Calculated data: estimated Vickers hardness and lattice parameter a of 9 crystals of space group Imm2 that contain arsenic. Method: SevenNet-0. Program: SevenNet 0.13.0. Unlike the other columns, the mean atomic mass is derived from the formula.

| crystal | estimated Vickers hardness (GPa) | mean atomic mass (u) | a (Å) |
|---|---|---|---|
| GaIn4Sb4As | 1.98 | 109.10 | 4.547 |
| In3SbAsP | 2.24 | 95.35 | 4.384 |
| GaIn4As5 | 2.79 | 90.36 | 4.307 |
| AlIn2SbAs2 | 2.63 | 88.04 | 4.302 |
| GaIn4As4P | 3.07 | 85.97 | 4.254 |
| In3AsPN | 2.75 | 77.39 | 4.041 |
| AlGa2SbAs2 | 3.23 | 73.01 | 4.136 |
| Ga5As4P | 4.24 | 67.93 | 4.024 |
| Al4BSb2As3 | 4.32 | 58.70 | 3.936 |

For estimated Vickers hardness, the top value is 4.32 GPa, for Al4BSb2As3. The bottom value is 1.98 GPa, for GaIn4Sb4As. Mean atomic mass and estimated Vickers hardness tend to move in opposite directions. Where the mean atomic mass is higher, the estimated Vickers hardness is mostly lower. Compare GaIn4As5 with AlIn2SbAs2. GaIn4As5 has the higher mean atomic mass (90.36 u against 88.04 u), but its estimated Vickers hardness is higher (2.79 GPa against 2.63 GPa). The mean estimated Vickers hardness is 2.58 GPa over the 6 crystals that contain indium. Over the others it is 3.93 GPa.